# Results: elastic constant C44 and elastic constant C11 of crystals that contain iron

The table below lists the elastic constant C44 and elastic constant C11 of 10 crystals that contain iron, as calculated with PET-OMat-S in UPET. The mean atomic mass in the table is not a calculated result but follows from the chemical formula.

| crystal | structure | mean atomic mass (u) | C44 (GPa) | C11 (GPa) |
|---|---|---|---|---|
| FeCo2Ni | P4mm | 58.1 | 112 | 315.1 |
| Fe3Pd | P-3m1 | 68.5 | 67 | 302.9 |
| Fe3Ni2 | R-3m | 57.0 | 37 | 276.7 |
| Fe4Ni2Cu | R-3m | 57.8 | 22 | 255.7 |
| MnFe4Co2Pt | P4/mmm | 73.9 | 113 | 234.9 |
| AlFeCu3Pd3 | P-4m2 | 74.1 | 72 | 189.8 |
| GaFe6Sn | P-6m2 | 65.4 | 51 | 186.8 |
| Fe5Co2Ni2Pd | P4/mmm | 62.1 | 93 | 148.1 |
| In3Fe | P4_2/mnm | 100.1 | 53 | 123.0 |
| FePt | CsCl type | 125.5 | 98 | 72.2 |

The elastic constants C11 range from 72.2 GPa for FePt to 315.1 GPa for FeCo2Ni. In general, the elastic constant C11 is lower where the mean atomic mass is higher. A counterexample is MnFe4Co2Pt, whose mean atomic mass (73.9 u) is higher than that of Fe5Co2Ni2Pd (62.1 u) but whose elastic constant C11 (234.9 GPa) is higher than the value for Fe5Co2Ni2Pd (148.1 GPa).